## Calculated mean nearest-neighbour distance, formation energy and maximum atomic spin moment for crystals of space group P-3m1

The table below lists the mean nearest-neighbour distance, formation energy and maximum atomic spin moment of 15 crystals of space group P-3m1, all calculated with PBE in VASP.

| crystal | mean nearest-neighbour distance (Å) | formation energy (eV/atom) | max. spin moment of an atom (μB) |
|---|---|---|---|
| Y3Ti2AlO9 | 2.0245 | −3.0318 | 0.3 |
| Al6Co2NiIr3 | 2.5522 | −0.7787 | 0.3 |
| TiAl3Co2 | 2.5304 | −0.2034 | 0.6 |
| YTiAl2O6 | 1.9353 | −3.0190 | 0.9 |
| LaTiO3 | 2.1810 | −2.8868 | 0.9 |
| TaCrN2 | 2.1163 | −0.6447 | 1.3 |
| MnNiP2 | 2.3222 | −0.4774 | 2.0 |
| Zr3HfCr2N6 | 2.2149 | −1.0281 | 2.4 |
| MnNiAs2 | 2.4526 | −0.2653 | 2.6 |
| Fe3Co2Pd | 2.4574 | 0.0354 | 2.8 |
| Fe3Co4Ni2Sn3 | 2.5708 | −0.0244 | 2.9 |
| CrAuSe2 | 2.6627 | −0.1617 | 3.1 |
| NbMnSb2 | 2.7397 | −0.0574 | 3.3 |
| MnNi2O3 | 2.1193 | −0.7866 | 4.1 |
| EuCd2SbAs | 2.9055 | −0.5554 | 6.6 |

Of all the crystals listed, EuCd2SbAs has the largest mean nearest-neighbour distance (2.9055 Å) and YTiAl2O6 the smallest (1.9353 Å). There is a tendency here: where the mean nearest-neighbour distance is larger, the formation energy is mostly higher as well.

One exception is EuCd2SbAs compared with Fe3Co2Pd. Although the mean nearest-neighbour distance of EuCd2SbAs is larger, at 2.9055 Å against 2.4574 Å, its formation energy of −0.5554 eV/atom is lower than the 0.0354 eV/atom of Fe3Co2Pd. A close match in mean nearest-neighbour distance does not guarantee one in formation energy. LaTiO3 and Zr3HfCr2N6, at 2.1810 Å and 2.2149 Å, have formation energies of −2.8868 eV/atom and −1.0281 eV/atom.